**Overview of band gap and volume per atom in crystals that contain oxygen**

This table collects 11 crystals that contain oxygen. Their band gap and volume per atom were calculated with VASP 6.6.1 at the AM05 level.

| crystal | band gap (eV) | volume per atom (Å³) |
|---|---|---|
| TiTaO4 (P-42_1m) | 0.0 | 11.2 |
| Li2TiMoO6 (P4/mmm) | 0.0 | 11.2 |
| SnO2 (Pbcn) | 1.3 | 12.0 |
| SrTiIn2O6 (R32) | 1.8 | 13.3 |
| Ag2PdO2 (Immm) | 0.0 | 13.4 |
| Ba2ZrTiO6 (Fm-3m) | 2.3 | 13.6 |
| InCuO2 (P3m1) | 0.0 | 13.7 |
| ZrSnPb2O6 (Fm-3m) | 2.5 | 13.8 |
| BaSn2PbO6 (Amm2) | 1.3 | 14.0 |
| BaSrHf2O6 (P4/mmm) | 3.6 | 14.1 |
| Ba2ZrHfO6 (P4/mmm) | 3.3 | 14.5 |

As a rule of thumb for this set, the larger the band gap, the larger the volume per atom, with some exceptions. One exception is SnO2. Its band gap is larger than that of InCuO2 (1.3 eV against 0.0 eV), yet its volume per atom is smaller (12.0 Å³ against 13.7 Å³). The band gaps here come from AM05, which usually underestimates them compared with measurement.